# Crystals of space group Imm2 that contain selenium: volume per atom and density

Calculation setup: PET-MAD-S 1.6+D3(BJ), code UPET. The table gives volume per atom and density for 10 crystals of space group Imm2 that contain selenium. Mean atomic mass comes from the formula alone, not from the calculations.

```
crystal      volume per atom (Å³)  mean atomic mass (u)  density (g/cm³)
As4TeSeS4                    28.0                  63.4            3.767
Mg5Hg2Te6Se                  32.4                  97.7            4.999
W3MoSe2S6                    18.6                  83.1            7.411
Zn5Hg2Te6Se                  28.8                 112.3            6.472
Cd3Pb2SeS4                   29.3                  95.9            5.431
MgHg4Se4S                    27.8                 117.5            7.021
Zn2CdSe3                     24.2                  80.0            5.500
Cd2HgTe2Se                   32.6                 126.6            6.444
MgZn4Te4Se                   27.7                  87.5            5.248
Cd4HgTe4Se                   33.3                 124.0            6.172
```

- Volume per atom ranges from 18.6 Å³ for W3MoSe2S6 to 33.3 Å³ for Cd4HgTe4Se.
- As a rule, volume per atom and mean atomic mass go up together here: a larger volume per atom mostly comes with a higher mean atomic mass.
- Cd3Pb2SeS4 goes against this: its volume per atom is larger than that of MgHg4Se4S (29.3 Å³ against 27.8 Å³), yet its mean atomic mass is lower (95.9 u against 117.5 u).
- A further exception is As4TeSeS4 against W3MoSe2S6. As4TeSeS4 has 28.0 Å³ for volume per atom and W3MoSe2S6 has 18.6 Å³, so As4TeSeS4 has the larger volume per atom, while the mean atomic mass of As4TeSeS4 (63.4 u) is lower than that of W3MoSe2S6 (83.1 u).
- For the 6 entries that contain tellurium, the average volume per atom comes to 30.5 Å³, and for the remainder to 25.0 Å³.